## Computed maximum zone-centre phonon frequency without LO shift, mean nearest-neighbour distance and minimum optical phonon frequency of crystals that contain europium

The table lists 20 crystals that contain europium with their maximum zone-centre phonon frequency without LO shift, mean nearest-neighbour distance and minimum optical phonon frequency, calculated with MACE-MPA-0 in MACE 0.3.16.

| crystal | structure | max. phonon at Γ, no LO shift (cm⁻¹) | mean nearest-neighbour distance (Å) | min. optical phonon at Γ (cm⁻¹) |
|---|---|---|---|---|
| EuPdSb | P6_3/mmc | 165.3 | 2.896 | -41.41 |
| EuTlSeS | R3m | 177.0 | 2.993 | 42.95 |
| EuGaRu2As | I4mm | 260.4 | 2.610 | 66.95 |
| Eu2Al3In | R-3m | 262.3 | 3.075 | 87.58 |
| Eu2ZnAl3 | R-3m | 264.8 | 2.999 | 99.31 |
| Eu3CdO4 | Pm-3m | 269.7 | 2.509 | 85.14 |
| EuAlGe | P-6m2 | 329.7 | 2.757 | -41.61 |
| CaEuMn4P4 | P2/m | 330.2 | 2.362 | 93.45 |
| EuGdO2 | R3m | 332.8 | 2.296 | 68.58 |
| EuRu4P12 | Im-3 | 408.1 | 2.362 | 57.91 |
| EuZrSO2 | P4/mmm | 448.2 | 2.359 | -165.81 |
| EuSnCl2O2 | P4mm | 486.2 | 2.468 | 72.72 |
| EuSnN2 | P3m1 | 521.0 | 2.156 | 67.77 |
| EuSnSO2 | P4/mmm | 581.6 | 2.327 | -161.39 |
| La3Eu3Ga2O10 | Fmm2 | 591.5 | 2.135 | -132.82 |
| BaEuTi2O6 | P4/mmm | 639.1 | 2.141 | -96.12 |
| Eu2TiSnO6 | P4/mmm | 729.9 | 2.142 | -43.94 |
| SrEuTi2O6 | I-42m | 753.0 | 2.108 | -42.09 |
| SrEu2IrO6 | Fm-3m | 782.7 | 2.188 | -239.14 |
| EuCO3 | R3m | 1405.3 | 1.549 | 92.49 |

A larger mean nearest-neighbour distance tends to go with a lower maximum zone-centre phonon frequency without LO shift in this table. SrEu2IrO6 and La3Eu3Ga2O10 go against this tendency: SrEu2IrO6 has the larger mean nearest-neighbour distance (2.188 Å against 2.135 Å), yet its maximum zone-centre phonon frequency without LO shift, 782.7 cm⁻¹, is higher than that of La3Eu3Ga2O10, 591.5 cm⁻¹. Eu2Al3In has the largest mean nearest-neighbour distance in the table, 3.075 Å, and EuCO3 the smallest, 1.549 Å. The phonon table lists imaginary frequencies as negative values. Where such values appear, the structure cannot be stable in the form used for the calculation.